## Calculated volume per atom and density of crystals of space group Cmmm

This table gives volume per atom and density for 20 crystals of space group Cmmm. The values are not measured. They were calculated with PET-OMat-S, using UPET. Only the mean atomic mass does not come from the calculations. It is computed from the formula.

```
crystal    volume per atom (Å³)  mean atomic mass (u)  density (g/cm³)
Ti3GeO8                    10.5                 28.69            4.544
Al3Ga                      16.9                 37.67            3.710
Zr3VN4                     11.4                 47.58            6.916
KTaO3                      13.8                 53.61            6.459
LuMoO4                     12.8                 55.82            7.265
FeNi2                      11.1                 57.74            8.646
MnZn3                      14.0                 62.77            7.472
VIr3O8                     10.9                 62.97            9.636
Al3Ni2Pt                   13.0                 65.57            8.365
BaScInSi2                  25.1                 70.66            4.681
Hf2TiC3                    11.8                 73.48           10.311
TaIr3O8                    11.3                 73.80           10.835
Fe9Pd2Pt                   13.0                 75.88            9.725
ZrGa2                      18.1                 76.89            7.066
TaVSe4                     22.7                 91.30            6.665
Co2NiPt                    12.3                 92.91           12.571
BiSbTe2O2                  24.3                102.99            7.049
TiRe                       15.3                117.04           12.702
Pd2Ir                      15.0                135.02           14.986
HfNb                       20.0                135.70           11.255
```

Among these crystals, the density ranges from 3.710 g/cm³ for Al3Ga to 14.986 g/cm³ for Pd2Ir. As a rule of thumb for this table, the higher the density, the higher the mean atomic mass. Not every pair of crystals follows it. The tendency does not hold for FeNi2 and TaVSe4. For FeNi2, the density is 8.646 g/cm³ and the mean atomic mass is 57.74 u. For TaVSe4, they are 6.665 g/cm³ and 91.30 u. So FeNi2 has the higher density but the lower mean atomic mass. Why is TaVSe4 less dense than FeNi2? Its atoms take up more room, with a volume per atom of 22.7 Å³ compared with 11.1 Å³. Since density is the mean atomic mass divided by the volume per atom, this outweighs the heavier atoms of TaVSe4. VIr3O8 and BiSbTe2O2 break the tendency too. The density of VIr3O8 is higher, at 9.636 g/cm³ compared with 7.049 g/cm³ for BiSbTe2O2, but its mean atomic mass is lower, at 62.97 u compared with 102.99 u. The volume per atom explains the result. For BiSbTe2O2 it is 24.3 Å³, and for VIr3O8 it is 10.9 Å³. Because density equals mean atomic mass over volume per atom, the larger volume makes BiSbTe2O2 the less dense crystal, although its atoms are heavier. Averaged over the 3 crystals that contain iridium, the density is 11.819 g/cm³. Averaged over the rest, it is 7.965 g/cm³. The density of Zr3VN4 is 6.916 g/cm³ and that of BiSbTe2O2 is 7.049 g/cm³, almost the same. Their mean atomic masses, 47.58 u and 102.99 u, differ clearly.